Computed density and mean nearest-neighbour distance of crystals that contain calcium

Here we look at 11 crystals that contain calcium. For each one the table gives density and mean nearest-neighbour distance, calculated with PET-MAD-S 1.6 using UPET 0.3.1. We should keep one limit in mind. These calculations cannot tell us whether every crystal here can actually be made, and some exist only on paper.

```
crystal,density (g/cm³),mean nearest-neighbour distance (Å)
CaSn2PbO6 (P4/mmm),7.281,2.18
Ca2MgF6 (P-3m1),3.277,2.20
BaCaZr2O6 (P4/mmm),5.279,2.23
Ca2Cu2AsP (P-6m2),4.543,2.59
CaMg2Sn2S5 (I4/mmm),3.684,2.65
CaCl2 (rutile),2.149,2.74
Ca2PF (P-3m1),2.401,2.80
Ca3MgS4 (Pm-3m),2.579,2.80
Ca3SeS2 (P-6m2),2.993,2.88
RbCaInP2 (P-4m2),2.916,2.88
SrCa3S4 (Pm-3m),2.859,2.90
```

The largest mean nearest-neighbour distance in this set belongs to SrCa3S4, and the smallest mean nearest-neighbour distance belongs to CaSn2PbO6. Their values are 2.90 Å and 2.18 Å. The mean nearest-neighbour distance and the density tend to move in opposite directions. A crystal with a larger mean nearest-neighbour distance usually has a lower density. The tendency does not hold everywhere. Take Ca3SeS2 and CaCl2. The mean nearest-neighbour distance of Ca3SeS2 is 2.88 Å and that of CaCl2 is 2.74 Å, so Ca3SeS2 has the larger mean nearest-neighbour distance. Even so, the density of Ca3SeS2 is higher than that of CaCl2, 2.993 g/cm³ compared with 2.149 g/cm³. Likewise, compare Ca2Cu2AsP with Ca2MgF6. The mean nearest-neighbour distance is larger for Ca2Cu2AsP, at 2.59 Å rather than 2.20 Å. The density does not follow this order. It is higher for Ca2Cu2AsP, 4.543 g/cm³ against 3.277 g/cm³. The mean nearest-neighbour distance alone does not fix the density. CaSn2PbO6 and Ca2MgF6 have a similar mean nearest-neighbour distance, 2.18 Å and 2.20 Å, and still a clearly different density, 7.281 g/cm³ and 3.277 g/cm³.